## Product of resistivity and mean free path, Drude plasma energy and Debye temperature: values for crystals that contain tantalum

The following entries cover 20 crystals that contain tantalum. Their product of resistivity and mean free path, Drude plasma energy and Debye temperature are calculated values, obtained with PBEsol in the unnamed code. Whether every one of these crystals can actually be made is not shown by such calculations. Some are known only on paper.

| crystal | resistivity × mean free path (×10⁻¹⁶ Ω m²) | Drude plasma energy (eV) | elastic Debye temperature (K) |
|---|---|---|---|
| Ta3W (P4/mmm) | 5.13 | 8.14 | 265.2 |
| Ti2TaW (F-43m) | 4.54 | 6.83 | 272.8 |
| TiTaAlRu (P4mm) | 9.02 | 4.14 | 350.4 |
| TaNbRu2 (P4/mmm) | 7.59 | 5.78 | 353.0 |
| TaAl2Ru (I-4m2) | 13.85 | 4.20 | 356.4 |
| TaCuIr2 (P4/mmm) | 25.82 | 3.56 | 366.3 |
| TaNbRuW (F-43m) | 16.78 | 3.72 | 379.6 |
| TaAlNiIr (P4mm) | 9.43 | 5.34 | 395.5 |
| TiTaAl2 (P4/mmm) | 9.89 | 5.18 | 408.8 |
| TaNbP2 (P4/mmm) | 5.94 | 7.87 | 408.9 |
| ZrHfTa2Si2 (Fmm2) | 14.26 | 4.00 | 421.6 |
| TaC (WC type) | 6.86 | 5.57 | 475.6 |
| Ta2Si3Ge (Amm2) | 13.04 | 5.61 | 515.0 |
| TiTaCN (Pmm2) | 9.12 | 4.08 | 554.7 |
| Hf2TaC3 (P-3m1) | 13.30 | 5.20 | 574.6 |
| Hf2TaC3 (I4/mmm) | 12.63 | 5.64 | 580.0 |
| ZrTaCN (P4/mmm) | 7.56 | 7.68 | 619.2 |
| TiTaWC3 (I4mm) | 9.42 | 6.11 | 645.4 |
| TaNb2C3 (P-3m1) | 7.83 | 7.17 | 695.5 |
| TiTaVC3 (Imm2) | 9.60 | 5.35 | 762.5 |

The Debye temperature and the Drude plasma energy show no clear relation in this table. In this table the highest Debye temperature belongs to TiTaVC3 (762.5 K) and the lowest to Ta3W (265.2 K).